# Point defects in crystals that contain indium: defect formation energy and outward shift of the neighbours

The table below lists 13 point defects in crystals that contain indium with their defect formation energy and outward shift of the neighbours, all calculated with PET-MAD-S 1.6+D3(BJ) in UPET.

| crystal | crystal structure | defect | defect formation energy (eV) | mean outward shift of neighbours (Å) |
|---|---|---|---|---|
| GaInS2 | R3m | In-on-Ga antisite, cell of 28 atoms | 0.0 | 0.151 |
| Ga2In2Se3S | P3m1 | Se vacancy (site 3 of 3), cell of 31 atoms | 3.5 | -0.096 |
| Ga3InTeSe3 | P1 | Se-on-Te antisite (site 1 of 2), cell of 32 atoms | -0.5 | -0.055 |
| InSe | R3m | In vacancy (site 2 of 2), cell of 27 atoms | 2.3 | -0.783 |
| Ga7InSe7S | P3m1 | Se vacancy (site 1 of 7), cell of 47 atoms | 3.4 | -0.318 |
| InSb3S6 | R3m | S vacancy (site 2 of 6), cell of 29 atoms | 1.6 | -0.088 |
| ScAlInN3 | P3m1 | Sc-on-Al antisite, −1.5% biaxial strain in the (0001) plane, cell of 24 atoms | -1.3 | 0.076 |
| In2SeS | R3m | S vacancy, cell of 27 atoms | 3.0 | -0.330 |
| MgGaInTe4 | I-4 | Ga-on-In antisite, cell of 35 atoms | 0.2 | -0.153 |
| In2TeSe | P3m1 | Se vacancy (site 2 of 2), cell of 31 atoms | 3.1 | -0.280 |
| AlIn6As7 | Cm | As vacancy (site 5 of 7), cell of 27 atoms | 2.6 | -0.204 |
| Y2ScInN4 | R3m | Sc-on-In antisite, cell of 32 atoms | -4.3 | -0.040 |
| AlGaIn2Sb4 | Pm | Al vacancy, cell of 31 atoms | 2.4 | -0.318 |

The Sc-on-In antisite in Y2ScInN4 sits at the low end with a defect formation energy of -4.3 eV, and the Se vacancy in Ga2In2Se3S at the high end with 3.5 eV. There is a tendency for the outward shift of the neighbours to be smaller where the defect formation energy is higher. Compare the Se vacancy in Ga2In2Se3S with the In vacancy in InSe: at 3.5 eV against 2.3 eV, the defect formation energy of the Se vacancy in Ga2In2Se3S is higher, while its outward shift of the neighbours of -0.096 Å is larger than the -0.783 Å of the In vacancy in InSe. For the 6 crystals that contain selenium, the mean defect formation energy comes to 2.5 eV, compared with 0.2 eV for all other entries.